Listed below are 10 films that contain sulfur together with their ionisation energy and electron affinity. These values were obtained from calculations with PBE performed in Quantum ESPRESSO.

```
crystal,crystal structure,film,ionisation energy (eV),electron affinity (eV)
Ba3ZnP2S(110),P4/mmm,6.6 Å,3.3,2.5
Ba2S3(110),I4_1md,4.3 Å,4.3,2.4
PbS(110),rock salt,10.6 Å,4.4,4.3
BiSbTe2S(010),C2/m,6.3 Å,4.6,4.5
Pb5SeS4(100),Immm,4.3 Å,4.8,3.2
CaMg2Sn2S5(100),I4/mmm,4.0 Å,5.1,3.0
Pd3Pt3Se2S4(100),–,"9 Å, Se at the surface",5.2,5.1
Cd5Te2Se2S(11-20),R3m,4.5 Å,5.7,3.7
SiSnSO3(100),–,"9 Å, S at the surface",6.2,6.2
TaInS2O2(100),Cmmm,13.5 Å,7.1,7.0
```

A tendency was apparent for the electron affinity to be larger in crystals whose ionisation energy was higher. A comparison of CaMg2Sn2S5(100) and PbS(110) gave a contrary result: CaMg2Sn2S5(100) had a higher ionisation energy (5.1 eV, against 4.4 eV for PbS(110)), but its electron affinity was smaller (3.0 eV, against 4.3 eV). The ionisation energy was almost equal for CaMg2Sn2S5(100) (5.1 eV) and Pd3Pt3Se2S4(100) (5.2 eV), whereas the electron affinity was 3.0 eV for the former and 5.1 eV for the latter. The highest ionisation energy in the table was found for TaInS2O2(100) (7.1 eV), the lowest for Ba3ZnP2S(110) (3.3 eV).